Results for crystals that contain oxygen: band gap, density and volume per atom

The table below lists the band gap, density and volume per atom of 10 crystals that contain oxygen, calculated with OFR2 in VASP 6.6.1. Unlike the other columns, the mean atomic mass is taken from the formula rather than from any calculation. As a caveat, the calculations do not demonstrate that all of these crystals can be produced. Some of them have so far been described only on paper.

| crystal | structure | band gap (eV) | density (g/cm³) | mean atomic mass (u) | volume per atom (Å³) |
|---|---|---|---|---|---|
| ZrSO | P4/nmm | 0.9 | 5.7 | 46.43 | 13.6 |
| SnSiO4 | F-43m | 3.1 | 2.6 | 35.13 | 22.4 |
| BaZrO3 | cubic perovskite | 3.3 | 6.3 | 55.31 | 14.7 |
| SnSiO4 | Pmma | 2.4 | 2.6 | 35.13 | 22.2 |
| Ba2Al3GaO8 | P3 | 3.8 | 4.4 | 39.52 | 15.0 |
| Ba2NbAlO6 | Fm-3m | 3.1 | 6.5 | 49.05 | 12.5 |
| Ba2TiSnO6 | Fm-3m | 3.1 | 6.7 | 53.72 | 13.3 |
| Sr3CaO4 | Pm-3m | 3.4 | 4.7 | 45.87 | 16.2 |
| RuO2 | rutile | 0.0 | 7.1 | 44.36 | 10.4 |
| KNbO3 | Amm2 | 2.0 | 4.6 | 36.00 | 12.9 |

- A mean density of 4.0 g/cm³ is found for the 3 crystals that contain tin, compared with 5.6 g/cm³ for the remainder.
- Crystals with a larger volume per atom tend to have a lower density, although the trend is not strict.
- Compare BaZrO3 with KNbO3. The volume per atom is 14.7 Å³ for BaZrO3 and 12.9 Å³ for KNbO3, so it is larger for BaZrO3, yet the density of BaZrO3, 6.3 g/cm³, is higher than the 4.6 g/cm³ of KNbO3.
- The higher density of BaZrO3 follows entirely from the masses involved. Its mean atomic mass is 55.31 u, against 36.00 u for KNbO3, and this more than compensates for the larger volume per atom, density being mean atomic mass divided by volume per atom.